**Computed Young's modulus and Poisson's ratio of crystals that contain tantalum**

PET-OMat-S calculations with UPET were performed for 14 crystals that contain tantalum, and the resulting Young's modulus and Poisson's ratio are given in the table. Unlike the other quantities, the mean atomic mass is fixed by the chemical formula and requires no calculation.

```
crystal            mean atomic mass (u)  Young's modulus (GPa)  Poisson's ratio
TaW5 (Cmmm)                         183                  313.1             0.31
TaNbBi2 (Cm)                        173                   86.4             0.37
Ta4NiPt (I422)                      163                  232.1             0.33
Ta8Co3Ni (P422)                     140                  184.8             0.35
TaNbMo2 (Heusler)                   116                  157.9             0.38
Ta3VN2 (P3m1)                       104                  230.2             0.34
TaNi3 (I4/mmm)                       89                  238.8             0.32
Hf2TaNbC4 (C2/m)                     85                  447.1             0.22
TaNbWC3 (P3m1)                       82                  420.3             0.29
TaNbN2 (P-6)                         75                  425.1             0.26
TaNbCrMoC2 (P3m1)                    74                  269.0             0.30
TaFeS2O2 (P2/m)                      55                  126.5             0.31
Ti3Ta2VN6 (Amm2)                     53                  366.0             0.29
Ta2NbAsO10 (Cm)                      49                  173.0             0.28
```

The highest Young's modulus is found for Hf2TaNbC4 (447.1 GPa), the lowest for TaNbBi2 (86.4 GPa). As a general tendency, crystals whose Young's modulus is higher have a lower Poisson's ratio. An exception is provided by TaW5 and Ta2NbAsO10: TaW5 has the higher Young's modulus (313.1 GPa against 173.0 GPa), yet its Poisson's ratio is higher (0.31 against 0.28). Another deviation is observed for Ta3VN2 relative to TaFeS2O2. The Young's modulus of Ta3VN2 is higher, at 230.2 GPa compared with 126.5 GPa, whereas its Poisson's ratio is higher, at 0.34 compared with 0.31. The 3 crystals that contain carbon show a mean Young's modulus of 378.8 GPa, compared with 230.4 GPa for the remaining ones. Calculations of this kind do not indicate whether all of the listed crystals can be prepared, and some have been proposed only in theory.